I used VASP with PBEsol to calculate the mean nearest-neighbour distance, density and formation energy of 7 crystals that contain antimony. The table collects the results. Unlike the other columns, the mean atomic mass comes from the formula, not from the calculations.

| crystal | structure | mean nearest-neighbour distance (Å) | mean atomic mass (u) | density (g/cm³) | formation energy (eV/atom) |
|---|---|---|---|---|---|
| Li9Sb2As | Immm | 2.6797 | 31.74 | 3.27 | −0.66 |
| Ag2Sb8O21 | C2/m | 2.0249 | 49.22 | 7.00 | −1.18 |
| Ba3RhSbO7 | I4mm | 2.1741 | 62.39 | 6.92 | −2.09 |
| ScPb2SbS6 | Fm-3m | 2.6425 | 77.35 | 5.50 | −0.42 |
| BaNi2SbAs | I4mm | 2.5933 | 90.28 | 7.16 | −0.59 |
| AlIn2Sb2As | Cm | 2.5952 | 95.84 | 5.22 | −0.14 |
| WSb2 | Pa-3 | 2.7281 | 142.45 | 9.75 | 0.81 |

The formation energy tends to grow with the mean nearest-neighbour distance, with some exceptions. I note Li9Sb2As and AlIn2Sb2As as one departure from the rule. The mean nearest-neighbour distance of Li9Sb2As (2.6797 Å) is larger than that of AlIn2Sb2As (2.5952 Å), and still its formation energy, −0.66 eV/atom, is lower than −0.14 eV/atom. The mean nearest-neighbour distance of WSb2, 2.7281 Å, is the largest in the table, and that of Ag2Sb8O21, 2.0249 Å, is the smallest.

I cannot tell from these calculations whether every crystal listed here can be made. Some are known only on paper.